The following table holds the surface energy and electron affinity of 11 films with (001) faces. All values come from calculations with PBE in ABINIT.

```
crystal       crystal structure    film  surface energy (J/m²)  electron affinity (eV)
V4GaS8(001)               F-43m   4.9 Å                   0.31                   5.107
GaN(001)              rock salt  12.8 Å                   0.83                   4.615
AgBr(001)             rock salt   5.8 Å                   0.10                   4.460
Hg(001)                     bcc   9.4 Å                   0.09                   4.199
TlI(001)              rock salt   7.1 Å                   0.05                   2.616
YTaO4(001)               P2_1/c   3.8 Å                   0.78                   2.144
KI(001)               rock salt   7.2 Å                   0.08                   1.823
MgO(001)              rock salt  10.6 Å                   0.89                   1.651
KBr(001)              rock salt  10.1 Å                   0.11                   1.610
Cs2CdF4(001)             I4/mmm  14.9 Å                   0.11                   1.507
RbH(001)              rock salt   6.0 Å                   0.11                   0.704
```

Comparing the electron affinity with the surface energy, we see no consistent pattern. The largest value of the electron affinity belongs to V4GaS8(001) (5.107 eV) and the smallest to RbH(001) (0.704 eV).